# Crystals of space group P4/mmm: minimum direct gaps

The table below holds 16 crystals of space group P4/mmm. Its columns give the minimum direct gaps. The values come from calculations with LDA in GPAW 26.7.0. Structure relaxation was done separately, with PBEsol. Mean atomic mass needs no calculation of the crystal. The formula fixes it.

| crystal | mean atomic mass (u) | minimum direct gap (eV) |
|---|---|---|
| Cs2LiBiBr6 | 96 | 0.59 |
| In4BrCl3 | 81 | 0.73 |
| CsKPb2I6 | 135 | 1.12 |
| CsRbPb2I6 | 139 | 1.12 |
| Cs2LiBiCl6 | 69 | 1.23 |
| BaTi2SnO6 | 45 | 1.53 |
| TiSnPb2O6 | 68 | 1.78 |
| LuBi2IO4 | 98 | 1.81 |
| BaTi2PbO6 | 54 | 1.89 |
| CsLiTa2O6 | 60 | 1.98 |
| Ba2ZrTiO6 | 51 | 1.98 |
| RbLiTa2O6 | 55 | 2.10 |
| BaHfAl2O6 | 47 | 2.43 |
| SrHf2SnO6 | 66 | 3.01 |
| Ba2ZrHfO6 | 64 | 3.40 |
| RbLiMgF4 | 28 | 5.39 |

A larger minimum direct gap usually means a lower mean atomic mass in this table. The link is a tendency, not an exact one. SrHf2SnO6 and BaTi2SnO6 do not fit the tendency. SrHf2SnO6 has a larger minimum direct gap (3.01 eV, against 1.53 eV for BaTi2SnO6). Its mean atomic mass is higher all the same (66 u, against 45 u). Split the table into two groups. The 5 crystals that contain caesium average 1.21 eV in minimum direct gap. The rest average 2.37 eV.